Computed band gap and effective hole mass for crystals of space group C2/m

For 7 crystals of space group C2/m, the band gap and effective hole mass given in the table were obtained from GLLB-SC calculations performed with GPAW. All calculations were carried out on structures that had been relaxed beforehand using PBEsol. The mean atomic mass requires no calculation, as it is fixed by the chemical formula.

```
crystal     band gap (eV)  mean atomic mass (u)  hole mass (mₑ)
CdSn2PbS4           0.919                  85.7             0.3
RuOs3P8             1.137                  76.6             0.4
Sc2AlN3             1.853                  26.5             0.5
HfSiGe4N8           2.140                  43.5             0.5
Si3Ge2SnN8          2.855                  32.9             0.8
YAl3N4              3.628                  28.2             0.7
ScAl3N4             4.176                  22.7             0.6
```

The largest effective hole mass in the table is found for Si3Ge2SnN8, at 0.8 mₑ, and the smallest for CdSn2PbS4, at 0.3 mₑ. Across the table, the effective hole mass generally follows the band gap: where the band gap is larger, the effective hole mass is usually larger too. This trend does not hold for every pair, however. Of ScAl3N4 and Si3Ge2SnN8, ScAl3N4 has the larger band gap (4.176 eV against 2.855 eV), yet its effective hole mass (0.6 mₑ) is smaller than that of Si3Ge2SnN8 (0.8 mₑ).